# Calculated surface energy and work function of films that contain silicon

Below are the surface energy and work function of 13 films that contain silicon. The values come from PBEsol calculations done in SIESTA, not from measurement.

\begin{tabular}{lrrrr}
\hline
crystal & crystal structure & film & surface energy (J/m²) & work function (eV) \\
\hline
CoNiSi4(100) & C2/m & 6.2 Å & 1.58 & 4.9 \\
CoSi2(311) & fluorite & 8.0 Å & 2.43 & 4.8 \\
Ni2SiGe(100) & P2\_1 & 9.2 Å & 0.89 & 4.6 \\
HfPdSi(010) & Pnma & 3.8 Å & 2.28 & 4.4 \\
TiSi2(010) & Fddd & 8.2 Å & 2.27 & 4.4 \\
WMo3Si8(010) & Immm & 7.8 Å & 2.75 & 4.4 \\
TiPdSi2(100) & Pmn2\_1 & 7.8 Å & 1.44 & 4.4 \\
CoNiSi(100) & Pnma & 7.4 Å & 2.78 & 4.3 \\
TiVSi4(110) & F222 & 6.0 Å & 2.72 & 4.1 \\
Ti2Co2NiSi4(11-20) & P3m1 & 7.5 Å & 2.10 & 4.1 \\
TiVSi2(100) & Immm & 5.1 Å & 2.15 & 3.9 \\
LaCu2Si2(100) & I4/mmm & 8.2 Å & 1.79 & 3.7 \\
TiSi(100) & Cmmm & 10.8 Å & 1.83 & 3.6 \\
\hline
\end{tabular}

The highest surface energy belongs to CoNiSi(100), at 2.78 J/m². The lowest belongs to Ni2SiGe(100), at 0.89 J/m². In this table, the surface energy and the work function show no clear relation.